Here we look at 12 crystals that contain gallium. Their maximum zone-centre phonon frequency without LO shift and density were calculated with MACE-MPA-0, using MACE, and are collected in the table.

| crystal | max. phonon at Γ, no LO shift (cm⁻¹) | density (g/cm³) |
|---|---|---|
| GaInAgPt (F-43m) | 141 | 11.05 |
| Ga2CdBi2 (Cmmm) | 141 | 8.06 |
| GaCdAgPt (F-43m) | 148 | 11.61 |
| GaCu3 (Cu3Au type) | 209 | 8.53 |
| GaAgAsCl (I2_12_12_1) | 260 | 4.39 |
| Al2Ga3Bi2As3 (R3m) | 333 | 5.45 |
| Al2GaIn2As5 (Cm) | 334 | 4.69 |
| Al4GaAs5 (Imm2) | 338 | 3.91 |
| LiGaS2 (R3m) | 410 | 3.22 |
| AlGa2BSb4 (Pm) | 433 | 5.15 |
| Al6GaP7 (R3m) | 449 | 2.57 |
| Al2Ga3As4N (R3m) | 519 | 4.50 |

In this set, no crystal has a density above that of GaCdAgPt (11.61 g/cm³), and none has one below that of Al6GaP7 (2.57 g/cm³). If we order the crystals by density, the maximum zone-centre phonon frequency without LO shift mostly falls along the list. Check AlGa2BSb4 and GaAgAsCl for yourself. AlGa2BSb4 has the higher density (5.15 g/cm³, against 4.39 g/cm³ for GaAgAsCl), yet its maximum zone-centre phonon frequency without LO shift (433 cm⁻¹) is higher than that of GaAgAsCl (260 cm⁻¹). We see the same departure from the trend for Al2Ga3As4N and LiGaS2. Although Al2Ga3As4N has a higher density than LiGaS2 (4.50 g/cm³ versus 3.22 g/cm³), its maximum zone-centre phonon frequency without LO shift (519 cm⁻¹) is higher than that of LiGaS2 (410 cm⁻¹). Splitting the table helps: the 3 crystals that contain silver average 9.02 g/cm³ in density, while the others average 5.12 g/cm³.